**Gap between filled and empty levels, maximum shift of a host atom and defect formation energy for point defects in crystals that contain selenium**

The gap between filled and empty levels, maximum shift of a host atom and defect formation energy given here for 11 point defects in crystals that contain selenium come from PBEsol calculations in VASP.

| crystal | crystal structure | defect | gap between filled and empty levels (eV) | max. shift of a host atom (Å) | defect formation energy (eV) |
|---|---|---|---|---|---|
| Pb2TeSe | Cm | Te-on-Pb antisite (site 5 of 6), cell of 24 atoms | 0.00 | 0.2 | 1.7 |
| Sb2Se3 | – | Sb-on-Se antisite (3-fold site), sheet, cell of 35 atoms | 0.00 | 0.1 | 1.8 |
| Cd3Se2S | P3m1 | Se vacancy (site 4 of 4), cell of 35 atoms | 0.85 | 0.6 | 2.7 |
| ZrHfTe2Se2 | P2/m | Zr vacancy, cell of 23 atoms | 0.00 | 0.4 | 5.2 |
| Sn2PbTe2Se | P3m1 | Pb-on-Sn antisite (next to 6 Te), cell of 24 atoms | 0.12 | 0.1 | −0.1 |
| Zn3Hg2Se3S2 | R3m | Se vacancy (next to 1 Hg and 3 Zn), cell of 29 atoms | 0.24 | 1.6 | 2.3 |
| BiSbTe2Se | P1 | Bi-on-Se antisite (3-fold site), cell of 30 atoms | 0.00 | 0.2 | 0.9 |
| Bi2Sb2Te5Se | – | Te-on-Sb antisite (next to 6 Te), sheet, cell of 20 atoms | 0.00 | 0.3 | 1.0 |
| MgPb3Te2Se2 | R-3m | Pb-on-Se antisite, cell of 32 atoms | 0.00 | 0.3 | 2.8 |
| Be3CdSe3S | R3m | Cd-on-S antisite, cell of 32 atoms | 0.31 | 0.4 | 4.9 |
| W2SnSe2S4 | – | W vacancy (next to 3 S and 3 Se), sheet, cell of 26 atoms | 0.36 | 0.7 | 4.6 |

- As a rule, the maximum shift of a host atom is larger where the defect formation energy is higher.
- The tendency fails for the Zr vacancy in ZrHfTe2Se2 compared with the Se vacancy in Zn3Hg2Se3S2: defect formation energy 5.2 eV against 2.3 eV, yet maximum shift of a host atom 0.4 Å against 1.6 Å, so its maximum shift of a host atom is smaller despite its higher defect formation energy.
- The Zr vacancy in ZrHfTe2Se2 has the highest defect formation energy in the table (5.2 eV), the Pb-on-Sn antisite in Sn2PbTe2Se the lowest defect formation energy (−0.1 eV).